### Maximum gap near the Fermi level, defect formation energy and maximum atomic spin moment for a set of magnesium vacancies

For 11 magnesium vacancies, maximum gap near the Fermi level, defect formation energy and maximum atomic spin moment were computed at the PBE level using SIESTA and are summarized in the table.

```
crystal    crystal structure                                                                             defect  max. gap near the Fermi level (eV)  defect formation energy (eV)  max. spin moment of an atom (μB)
Mg2SiO4               spinel                                                       Mg vacancy, cell of 55 atoms                                 4.4                          7.91                             0.232
MgF2                  rutile              Mg vacancy, +1.5% biaxial strain in the (001) plane, cell of 23 atoms                                 7.0                          1.68                             0.374
MgZnGe2O6             Pmc2_1                                                       Mg vacancy, cell of 39 atoms                                 1.9                          8.60                             0.332
RbMgF3      cubic perovskite                                                       Mg vacancy, cell of 34 atoms                                 7.2                         11.87                             0.208
Mg4SnPbO8              F-43m                                                       Mg vacancy, cell of 27 atoms                                 0.4                          9.14                             0.444
MgTi2O5                 Cmcm                                                       Mg vacancy, cell of 47 atoms                                 2.6                          8.85                             0.252
Mg2SiGeO6                 R3                                         Mg vacancy (site 2 of 2), cell of 39 atoms                                 4.1                          8.42                             0.318
MgZnO2                   R3m                                         Mg vacancy (site 2 of 2), cell of 31 atoms                                 1.6                          8.08                             0.444
Mg3ZnO4                P-42m  Mg vacancy (site 2 of 2), −1% biaxial strain in the (001) plane, cell of 31 atoms                                 2.4                          8.42                             0.389
MgO                 wurtzite                                                       Mg vacancy, cell of 35 atoms                                 3.0                          8.52                             0.414
MgHf2ZnO6                 R3                                                       Mg vacancy, cell of 39 atoms                                 4.1                          8.05                             0.326
```

Crystals with a larger maximum atomic spin moment tend to have a smaller maximum gap near the Fermi level. Compared with the Mg vacancy in MgTi2O5, the Mg vacancy in MgF2 has a larger maximum atomic spin moment (0.374 μB against 0.252 μB), while its maximum gap near the Fermi level is larger (7.0 eV against 2.6 eV). The largest maximum gap near the Fermi level is found for the Mg vacancy in RbMgF3, the smallest maximum gap near the Fermi level for the Mg vacancy in Mg4SnPbO8.

Defects are treated in the neutral charge state. Formation energies are given relative to the pure elements as reservoirs.